For 12 crystals that contain carbon, the table shows Fermi velocities. These are results of PBE calculations run in VASP 6.6.1. Geometries come from an earlier relaxation with PBEsol. Unlike the other columns, mean atomic mass follows from the formula alone.

| crystal | mean atomic mass (u) | mean Fermi velocity (×10⁵ m/s) |
|---|---|---|
| VSiC2 (R3m) | 25.76 | 2.612 |
| Ti2CN (P4/mmm) | 30.44 | 6.053 |
| MnCrC2 (Amm2) | 32.74 | 3.609 |
| MoC (NiAs type) | 53.98 | 3.608 |
| TaSiC2 (R3m) | 58.26 | 3.727 |
| TiWCN (P4/mmm) | 64.43 | 6.950 |
| AlInTeC (R3m) | 70.35 | 7.274 |
| MgPbSeC (R3m) | 80.62 | 2.626 |
| TaVC (P3m1) | 81.30 | 2.604 |
| WC (wurtzite) | 97.93 | 3.416 |
| W2SiC (P-6m2) | 101.94 | 4.877 |
| GeSnPbC (P3m1) | 102.64 | 3.764 |

At the top of the range in Fermi velocity stands AlInTeC, with 7.274 ×10⁵ m/s. At the bottom stands TaVC, with 2.604 ×10⁵ m/s. There is no clear relation between the Fermi velocity and the mean atomic mass in this table. VSiC2 (2.612 ×10⁵ m/s) and MgPbSeC (2.626 ×10⁵ m/s) are close in Fermi velocity, yet their mean atomic mass values, 25.76 u and 80.62 u, differ clearly.